## Computed values of surface energy and mean nearest-neighbour distance for films that contain yttrium

We start with 7 films that contain yttrium. Their surface energy and mean nearest-neighbour distance were calculated with PET-MAD-S 1.6+D3(BJ) in UPET 0.3.1, and the table shows the results.

| crystal | crystal structure | film | surface energy (J/m²) | mean nearest-neighbour distance (Å) |
|---|---|---|---|---|
| Lu2YN3(010) | Immm | 7.2 Å | 1.629 | 2.33 |
| YScInN3(110) | I4mm | 7.1 Å | 1.322 | 2.25 |
| YSc4N5(100) | I4/m | 14.4 Å | 2.105 | 2.16 |
| YScN2(100) | P4/nmm | 6.7 Å | 2.562 | 2.15 |
| YAlN2(11-20) | R-3m | 4.8 Å | 2.615 | 2.05 |
| YAlO3(11-20) | R-3c | 10.6 Å | 1.810 | 1.93 |
| YSc2Al2N5(100) | C2/m | 4.6 Å | 3.472 | 1.89 |

The surface energy runs against the mean nearest-neighbour distance here. In most pairs of crystals, the one with the larger mean nearest-neighbour distance has the lower surface energy. YScN2(100) and YAlO3(11-20) are an example that does not fit. Although the mean nearest-neighbour distance of YScN2(100) is larger (2.15 Å, versus 1.93 Å for YAlO3(11-20)), its surface energy is higher (2.562 J/m², versus 1.810 J/m²).

The surface energy is highest for YSc2Al2N5(100) (3.472 J/m²) and lowest for YScInN3(110) (1.322 J/m²). Averaged over the 3 crystals that contain aluminium, the surface energy is 2.632 J/m². For the remaining crystals the average is 1.905 J/m².